Distance to the site's neighbours and maximum gap near the Fermi level, chlorine-doped crystals

For 6 chlorine-doped crystals, distance to the site's neighbours and maximum gap near the Fermi level as calculated with PBE using the unnamed plane-wave code.

| crystal | crystal structure | defect | mean distance to neighbours (Å) | max. gap near the Fermi level (eV) |
|---|---|---|---|---|
| PbSe | rock salt | Cl-doped, cell of 32 atoms | 3.208 | 0.2 |
| BiSbTe2Se | P-1 | Cl-doped, cell of 30 atoms | 2.978 | 0.3 |
| MnO | R-3m | Cl-doped, cell of 28 atoms | 2.523 | 0.9 |
| LuGaIn2O6 | R3 | Cl-doped, cell of 40 atoms | 2.537 | 1.7 |
| Mg4Zn3O7 | C2/m | Cl-doped, cell of 42 atoms | 2.429 | 1.8 |
| LiF | rock salt | Cl-doped, cell of 54 atoms | 2.256 | 7.7 |

The largest maximum gap near the Fermi level belongs to Cl-doped LiF at 7.7 eV, the smallest maximum gap near the Fermi level to Cl-doped PbSe at 0.2 eV. Where maximum gap near the Fermi level is larger, distance to the site's neighbours is mostly smaller. Cl-doped LuGaIn2O6 and Cl-doped MnO go against this. Cl-doped LuGaIn2O6 has the larger maximum gap near the Fermi level (1.7 eV against 0.9 eV) but a larger distance to the site's neighbours (2.537 Å against 2.523 Å).